Using UPET at the PET-OMat-S+D3(BJ) level, we obtain the minimum optical phonon frequency, formation energy and maximum zone-centre phonon frequency without LO shift of 9 crystals of space group Pnma, listed in the table.

| crystal | min. optical phonon at Γ (cm⁻¹) | formation energy (eV/atom) | max. phonon at Γ, no LO shift (cm⁻¹) |
|---|---|---|---|
| Sb2Te3 | 13 | -0.09 | 166.87 |
| LaInSe3 | 38 | -1.27 | 201.11 |
| BaCl2 | 34 | -2.88 | 203.68 |
| Sb2Se3 | 20 | -0.27 | 214.20 |
| ScSbSe3 | 35 | -0.96 | 254.05 |
| LaScSe3 | 41 | -1.92 | 269.82 |
| CaMgSi | 126 | -0.48 | 308.31 |
| Cs3LiGe4 | 13 | -0.28 | 435.38 |
| Rb3LiGe4 | -26 | -0.25 | 459.07 |

- The largest value of the formation energy belongs to Sb2Te3 (-0.09 eV/atom) and the smallest to BaCl2 (-2.88 eV/atom).
- The table shows a tendency for the formation energy to decrease as the minimum optical phonon frequency increases.
- CaMgSi departs from this tendency. Its minimum optical phonon frequency is higher than that of BaCl2 (126 cm⁻¹ against 34 cm⁻¹), but its formation energy is higher (-0.48 eV/atom against -2.88 eV/atom).

Each negative frequency in the table represents an imaginary phonon frequency. Its presence tells us that the structure, in this form, is not stable.